Computed density of states near the Fermi level, volume per atom and formation energy of crystals that contain molybdenum

All values in this table were calculated with PBE, using CP2K 2026.2. It covers the density of states near the Fermi level, volume per atom and formation energy of 13 crystals that contain molybdenum.

```
crystal,DOS within 0.2 eV of the Fermi level (states/eV per atom),volume per atom (Å³),formation energy (eV/atom)
Li4MoO4 (I4/m),0.3,10.716,-1.88
Mo2SbS2 (P2_1/m),0.3,19.741,-0.51
AlMo4P2C (P-3m1),0.8,14.207,-0.26
Ba2TiMoO6 (P4/mmm),0.3,13.411,-2.75
NbMo4 (R-3m),0.9,16.833,0.33
Ti2PtMo (Heusler),0.4,15.537,-0.67
TiMoGe2 (P4mm),0.5,15.948,-0.25
NiPd2MoGe2 (P-4m2),1.0,15.341,-0.12
Nb3Mo2C2N3 (Amm2),0.2,10.755,-0.74
TiAlWMo (F-43m),1.1,15.748,-0.12
MoC2 (P6_222),0.4,8.763,1.21
Mo2Si3Ge (P4mm),0.1,14.121,-0.33
NiMo3 (Cu3Au type),0.9,14.598,0.11
```

The density of states near the Fermi level ranged from 0.1 states/eV per atom for Mo2Si3Ge to 1.1 states/eV per atom for TiAlWMo. In most cases, the crystals with the higher density of states near the Fermi level also showed the higher formation energy. NiPd2MoGe2 and MoC2 went against this trend. NiPd2MoGe2 had the higher density of states near the Fermi level of the two (1.0 states/eV per atom against 0.4 states/eV per atom), yet its formation energy was lower: -0.12 eV/atom against 1.21 eV/atom.

With PBE, calculated volumes were usually somewhat above measured ones, and densities correspondingly somewhat below.